## Summary: Young's modulus and bulk modulus of crystals that contain tungsten

The table lists the Young's modulus and bulk modulus of 10 crystals that contain tungsten, which I calculated with MACE-MPA-0 in MACE.

```
crystal	structure	Young's modulus (GPa)	bulk modulus (GPa)
WMo3C4	Imm2	452.13	394.07
W2Mo2Si5Ge3	Pm	398.47	226.25
WSiGe	Ibam	398.11	234.09
TaWCN	Cm	382.44	361.09
NbW3	P4/mmm	337.26	329.15
Nb3W5	Im-3m	292.54	302.48
TaNi3CuW	R3m	279.45	250.00
TiAl2Ni2W	Imm2	256.46	203.53
TiAl2Co2W	P-4m2	235.53	186.84
ZrWO5	C2	165.32	171.20
```

As a tendency, I see a higher bulk modulus in the crystals whose Young's modulus is higher. Compared with NbW3, W2Mo2Si5Ge3 has a higher Young's modulus (398.47 GPa against 337.26 GPa) and still a bulk modulus that is lower (226.25 GPa against 329.15 GPa). WSiGe likewise does not follow the tendency when compared with Nb3W5. Its Young's modulus is higher (398.11 GPa versus 292.54 GPa), but its bulk modulus is lower (234.09 GPa versus 302.48 GPa). The Young's modulus ranges from 165.32 GPa for ZrWO5 to 452.13 GPa for WMo3C4.